# Crystals that contain silver: bulk modulus, Poisson's ratio and formation energy

Using MACE and MACE-MPA-0, the bulk modulus, Poisson's ratio and formation energy were calculated for 9 crystals that contain silver. The results are tabulated below.

```
crystal,bulk modulus (GPa),Poisson's ratio,formation energy (eV/atom)
In8AgAu (C222),39.98,0.4424,-0.06
AlInAg2Se4 (Ama2),43.59,0.3776,-0.50
GaCd2AgS4 (I-42m),52.14,0.3554,-0.59
LiAgB2Se4 (I-4),64.33,0.3478,-0.31
InAg5 (P-62m),70.13,0.3560,-0.04
AgAuPdSn (Pmn2_1),93.96,0.4126,-0.21
MnAl2Ag (P4/mmm),110.85,0.3225,-0.18
Al3CoAg (P3m1),121.90,0.2769,-0.26
Al5InAg6O12 (P-31m),151.62,0.3130,-1.92
```

In general, the Poisson's ratio falls as the bulk modulus rises, though not in every case. One departure concerns AgAuPdSn and GaCd2AgS4. The bulk modulus is 93.96 GPa for AgAuPdSn and 52.14 GPa for GaCd2AgS4, while the Poisson's ratio is 0.4126 and 0.3554 respectively, so the Poisson's ratio of AgAuPdSn is higher despite the higher bulk modulus.